For 14 point defects in crystals that contain oxygen, the outward shift of the neighbours and maximum shift of a host atom shown below come from calculations with MACE-MPA-0, run in MACE.

```
crystal	crystal structure	defect	mean outward shift of neighbours (Å)	max. shift of a host atom (Å)
HfGeO4	P6_3mc	Ge-on-Hf antisite, cell of 36 atoms	-0.18	0.191
Al3GaO6	R3	Al-on-Ga antisite, cell of 40 atoms	-0.06	0.069
LiGeBO4	I-4	B vacancy, cell of 34 atoms	0.00	0.245
CsNbWO6	Imma	Cs vacancy, cell of 35 atoms	0.02	0.235
MgNi4O8	R-3m	Ni vacancy (site 2 of 2), cell of 25 atoms	0.04	0.050
Mg3Mn2O5	C2/m	Mn-on-Mg antisite (site 2 of 2), cell of 30 atoms	0.06	0.066
SiGeN2O	Cm	Ge-on-Si antisite, cell of 30 atoms	0.10	0.165
Mg3Zn2O5	R-3m	Zn vacancy, cell of 39 atoms	0.10	0.124
YAlO3	Pnma	O vacancy (4-fold site), cell of 39 atoms	0.11	0.107
CrBiO3	R32	Bi vacancy, cell of 29 atoms	0.11	1.437
ZnSb2O6	P4_2/mnm	O vacancy (site 2 of 2), cell of 35 atoms	0.12	0.211
Sr2AlMoO6	Fm-3m	Al vacancy, cell of 39 atoms	0.14	0.137
CdO	rock salt	Cd vacancy, cell of 31 atoms	0.16	0.157
Ru3WO8	Pmmm	Ru vacancy (site 1 of 3), cell of 23 atoms	0.23	0.309
```

Set side by side, the outward shifts of the neighbours and maximum shifts of a host atom in the table do not follow each other in any obvious way.